## Crystals that contain zirconium and their calculated density and Debye temperature

The following table summarises the density and Debye temperature obtained so far for 7 crystals that contain zirconium. Every value comes from a calculation with PET-OMat-S, run in UPET 0.3.1.

```
crystal,structure,density (g/cm³),elastic Debye temperature (K)
ZrTaSiGe,Pmm2,8.796,277.5
Sc5ZrGaTe2,Amm2,5.234,322.2
ZrHf2Ti2N5,Imm2,9.252,579.9
ZrV2H4,I4_1/a,5.578,552.1
Zr2Ti2VN5,Immm,6.237,687.0
ZrHf2VO8,Cmmm,7.114,535.1
ZrO2,I4/m,4.586,402.4
```

The density ranges from 4.586 g/cm³ for ZrO2 up to 9.252 g/cm³ for ZrHf2Ti2N5. No consistent trend links the density to the Debye temperature across these crystals.